Using GPAW with TASK, we calculated the band gaps of 10 crystals of space group C2. Here are the numbers. For the structures, we relied on a prior relaxation with PBEsol. The mean atomic mass is not a calculated result. It follows directly from the formula.

| crystal | band gap (eV) | mean atomic mass (u) |
|---|---|---|
| Ga3In2As5 | 1.16 | 81 |
| Te8S | 0.54 | 117 |
| Si3Ge3N8 | 4.24 | 30 |
| Cd2Ge2BiAs2P | 0.27 | 95 |
| Ga2Cu2Te3S | 1.24 | 85 |
| Te8O | 0.64 | 115 |
| In2Cu2Te3S | 0.81 | 96 |
| Al2Ag2SO3 | 2.02 | 44 |
| Hf3Si3N8 | 2.70 | 52 |
| Cd2Ge2As3P | 0.87 | 78 |

Crystals with a larger band gap tend to have a lower mean atomic mass, though not in every case. The trend does not hold for Ga2Cu2Te3S and Cd2Ge2As3P. The band gap is 1.24 eV for Ga2Cu2Te3S and 0.87 eV for Cd2Ge2As3P, while the mean atomic mass is 85 u for Ga2Cu2Te3S, which is higher than the 78 u of Cd2Ge2As3P. On average, the band gap is 0.81 eV for the 4 crystals that contain tellurium and 1.88 eV for all others.